Crystals of space group Cmmm that contain oxygen compared by minimum optical phonon frequency, band gap and volume per atom

This table covers 16 crystals of space group Cmmm that contain oxygen. Their minimum optical phonon frequency, band gap and volume per atom were calculated in VASP at the PBE level.

| crystal | min. optical phonon at Γ (cm⁻¹) | band gap (eV) | volume per atom (Å³) |
|---|---|---|---|
| SiCO4 | -742.56 | 1.62 | 8.26 |
| Si2GeSnO8 | 153.15 | 2.16 | 9.54 |
| TaAlO4 | 94.23 | 1.86 | 10.62 |
| TiCO4 | -769.02 | 0.00 | 8.50 |
| TiTeO4 | -328.40 | 0.79 | 12.53 |
| Ge3SnO8 | 133.14 | 0.84 | 10.45 |
| NbBiO4 | -205.47 | 1.47 | 14.45 |
| PtIrO4 | -159.20 | 0.00 | 11.15 |
| WMoO4 | 142.06 | 0.00 | 11.24 |
| Hf2SiGeO8 | 68.41 | 1.53 | 10.80 |
| IrRu3O8 | 186.36 | 0.00 | 10.72 |
| LiGaO2 | 71.27 | 2.71 | 11.58 |
| VWO4 | 140.82 | 0.00 | 10.86 |
| ZnGeO2 | -180.88 | 0.64 | 15.47 |
| ZrGeO4 | 131.76 | 1.30 | 11.47 |
| PtOsO4 | 23.81 | 0.00 | 11.21 |

For the 3 crystals that contain silicon, the mean band gap is 1.77 eV, compared with 0.74 eV for all other entries. Here the volume per atom does not follow the band gap in any obvious way. For the phonon table, negative values indicate imaginary frequencies, which tell us the structure is not stable in this arrangement.